Calculated mean nearest-neighbour distance and isotopically pure lattice thermal conductivity at 300 K for crystals that contain gallium

The table below lists the mean nearest-neighbour distance and isotopically pure lattice thermal conductivity at 300 K of 10 crystals that contain gallium, as calculated with r2SCAN in the unnamed code.

| crystal | structure | mean nearest-neighbour distance (Å) | lattice thermal conductivity at 300 K, single isotopes (W/(m K)) |
|---|---|---|---|
| AlGa2In2Sb5 | R3m | 2.71 | 13 |
| AlGa2InSb4 | P3m1 | 2.68 | 16 |
| AlGa3Bi2As2 | Cmm2 | 2.56 | 14 |
| GaIn5SbP5 | Pmm2 | 2.55 | 14 |
| AlGaIn4P6 | P3m1 | 2.46 | 32 |
| Al5GaAs6 | P3m1 | 2.46 | 53 |
| GaAs | zinc blende | 2.45 | 45 |
| Ga5SbAs3P | R3m | 2.44 | 23 |
| Ga6SbP5 | P3m1 | 2.38 | 33 |
| Al3Ga2P5 | I-4m2 | 2.37 | 43 |

In general, a higher isotopically pure lattice thermal conductivity at 300 K goes together with a smaller mean nearest-neighbour distance. Al5GaAs6 and Ga6SbP5 form an exception: with isotopically pure lattice thermal conductivity at 300 K values of 53 W/(m K) and 33 W/(m K), the mean nearest-neighbour distance of Al5GaAs6 (2.46 Å) is larger than that of Ga6SbP5 (2.38 Å).

Some of these crystals exist only on paper, and calculations of this kind do not show whether all of them can be made.